Calculated values of elastic constant C33 and elastic constant C13 are reported here for 10 crystals that contain aluminium. All calculations used PET-OMat-S as implemented in UPET 0.3.1.

```
crystal	structure	C33 (GPa)	C13 (GPa)
AlBiAsP	P3m1	42.7	15
Al2Sn	P6_222	83.7	44
Al6NiCu	P-6m2	159.3	52
Al4SiC2	R3m	165.3	54
TiAl5Cu	P4/mmm	143.7	83
Al2Ni	I4/mmm	170.8	118
VMnCrAlO6	R3	260.9	119
Al4NiCu3	P4/mmm	125.7	123
ScAl5N6	P-4m2	271.4	134
Al3Ni3CuPt	P4mm	187.2	154
```

Al3Ni3CuPt has the highest elastic constant C13, at 154 GPa. AlBiAsP has the lowest, at 15 GPa. Elastic constant C13 and elastic constant C33 tend to move together here. Crystals with a higher elastic constant C13 mostly show a higher elastic constant C33. Al4NiCu3 and Al4SiC2 do not follow this tendency. Al4NiCu3 has the higher elastic constant C13 (123 GPa against 54 GPa), but its elastic constant C33 is lower (125.7 GPa against 165.3 GPa).